Crystals of space group P-6m2 compared by density and volume per atom

Using VASP 6.6.1 at the PBE level, we computed the density and volume per atom of 13 crystals of space group P-6m2. The table collects these results. The mean atomic mass is included for comparison. It is taken from the formula and does not depend on the calculations. It is common for PBE to give slightly larger volumes than measured, and correspondingly slightly low densities.

| crystal | mean atomic mass (u) | density (g/cm³) | volume per atom (Å³) |
|---|---|---|---|
| In3As | 105 | 6.9 | 25.27 |
| GdYF | 88 | 5.4 | 27.39 |
| NaHfO | 72 | 5.6 | 21.45 |
| RbNa3Te2 | 68 | 3.6 | 31.59 |
| InCuO | 65 | 7.0 | 15.37 |
| ScTiSe | 57 | 4.9 | 19.48 |
| Sc3C | 37 | 3.1 | 19.46 |
| Sc2GaN3 | 34 | 4.5 | 12.42 |
| Zn2BeO3 | 31 | 4.5 | 11.46 |
| MgS3 | 30 | 2.4 | 21.28 |
| Al3Cl | 29 | 2.7 | 18.02 |
| SiB | 19 | 2.2 | 14.46 |
| ScBe4Al2B3 | 17 | 2.2 | 12.80 |

Crystals with a higher mean atomic mass mostly have a larger volume per atom as well, although this is a tendency rather than a strict rule. InCuO and MgS3 go against this. The mean atomic mass is higher for InCuO (65 u) than for MgS3 (30 u), whereas the volume per atom of InCuO, 15.37 Å³, is smaller than that of MgS3, 21.28 Å³.